## Crystals that contain germanium: Fermi velocity, density of states near the Fermi level and volume per atom

We calculated the Fermi velocity, density of states near the Fermi level and volume per atom of 9 crystals that contain germanium with RPBE. The calculations used VASP 6.6.1. The table gives the results. The mean atomic mass follows directly from the composition. It is not computed.

```
crystal             mean atomic mass (u)  mean Fermi velocity (×10⁵ m/s)  DOS within 0.2 eV of the Fermi level (states/eV per atom)  volume per atom (Å³)
TiMoGe (R3m)                          72                           1.779                                                       0.92                17.071
VGe2Sb (R3m)                          79                           2.310                                                       0.87                20.977
MoGe2 (I4/mmm)                        80                           3.805                                                       0.26                15.665
NbGe2Sb (R3m)                         90                           3.146                                                       0.68                21.660
CdGeBiN (P3m1)                       102                           3.195                                                       0.15                25.382
TaGe2Sb (R3m)                        112                           3.450                                                       0.66                21.791
TaGe (zinc blende)                   127                           3.709                                                       0.84                25.722
PtGe (zinc blende)                   134                           8.928                                                       0.45                22.840
GePb (zinc blende)                   140                           7.530                                                       0.21                34.761
```

Crystals with a higher mean atomic mass tend to have a larger volume per atom. MoGe2 and TiMoGe go against this trend. The mean atomic mass of MoGe2 is higher (80 u against 72 u). Yet its volume per atom is smaller: 15.665 Å³ against 17.071 Å³. In the series VGe2Sb 20.977 Å³, NbGe2Sb 21.660 Å³, TaGe2Sb 21.791 Å³, one element moves down its group. The volume per atom rises at each step.